Crystals with the cubic perovskite structure that contain fluorine and their calculated elastic constant C11, volume per atom and elastic constant C12

The table below collects the elastic constant C11, volume per atom and elastic constant C12 of 6 crystals with the cubic perovskite structure that contain fluorine, all of which were calculated at the PBE level with GPAW 26.7.0.

| crystal | C11 (GPa) | volume per atom (Å³) | C12 (GPa) |
|---|---|---|---|
| CsPbF3 | 79 | 23.5 | 18.95 |
| RbMnF3 | 103 | 16.0 | 41.66 |
| KCdF3 | 104 | 17.7 | 30.99 |
| CsSrF3 | 83 | 22.5 | 16.69 |
| CsCdF3 | 93 | 18.8 | 34.66 |
| CsHgF3 | 80 | 20.4 | 33.69 |

The data suggest that the elastic constant C11 is generally lower in crystals whose volume per atom is larger. One departure from the trend concerns KCdF3 and RbMnF3. Although the volume per atom of KCdF3 is larger, at 17.7 Å³ compared with 16.0 Å³, its elastic constant C11 is higher, 104 GPa against 103 GPa.